**Calculated band gap and surface energy of films with (110) faces that contain hydrogen**

The table below lists the band gap and surface energy of 6 films with (110) faces that contain hydrogen, all calculated with PBEsol in the unnamed code.

| crystal | crystal structure | film | band gap (eV) | surface energy (J/m²) |
|---|---|---|---|---|
| Cs2PtH3F3(110) | Fmm2 | 9.3 Å | 2.51 | 0.154 |
| HC2N3(110) | Cmc2_1 | 11.6 Å | 3.00 | 0.399 |
| LiH(110) | rock salt | 4.2 Å | 2.54 | 0.858 |
| Li4HN(110) | I4_1/a | 8.5 Å | 1.90 | 0.868 |
| LaH3(110) | Fm-3m | 9.7 Å | 0.54 | 0.913 |
| LaH2(110) | fluorite | 5.9 Å | 0.00 | 0.970 |

The surface energy and the band gap tend to move in opposite directions: a higher surface energy mostly goes with a smaller band gap. The trend does not hold for HC2N3(110) and Cs2PtH3F3(110). Although the surface energy of HC2N3(110) is higher (0.399 J/m² against 0.154 J/m²), its band gap of 3.00 eV is larger than the 2.51 eV of Cs2PtH3F3(110). The largest band gap in the table belongs to HC2N3(110), at 3.00 eV, and the smallest to LaH2(110), at 0.00 eV.